# Crystals that contain tin compared by mean nearest-neighbour distance and shear modulus

All values in the table are calculated. They cover the mean nearest-neighbour distance and shear modulus of 6 crystals that contain tin and come from r2SCAN runs in VASP.

| crystal | mean nearest-neighbour distance (Å) | shear modulus (GPa) |
|---|---|---|
| Ba2TiSnO6 (P4mm) | 2.1471 | 98.84 |
| CdSnAs2 (P-4m2) | 2.6392 | 24.68 |
| GeSnPb2 (P-4m2) | 2.8105 | 17.79 |
| Sn4TeSe2S (Pmmm) | 2.9652 | 23.23 |
| TiSnO3 (P4mm) | 1.9537 | 39.02 |
| In2CdSnAs3P (Cm) | 2.5809 | 28.84 |

- At the top end, Sn4TeSe2S reaches a mean nearest-neighbour distance of 2.9652 Å, and at the bottom end TiSnO3 has 1.9537 Å.
- The shear modulus generally runs against the mean nearest-neighbour distance: where one is larger, the other is usually lower.
- The tendency does not hold for Ba2TiSnO6 against TiSnO3: the mean nearest-neighbour distance is larger for Ba2TiSnO6 (2.1471 Å against 1.9537 Å), whereas its shear modulus is higher (98.84 GPa against 39.02 GPa).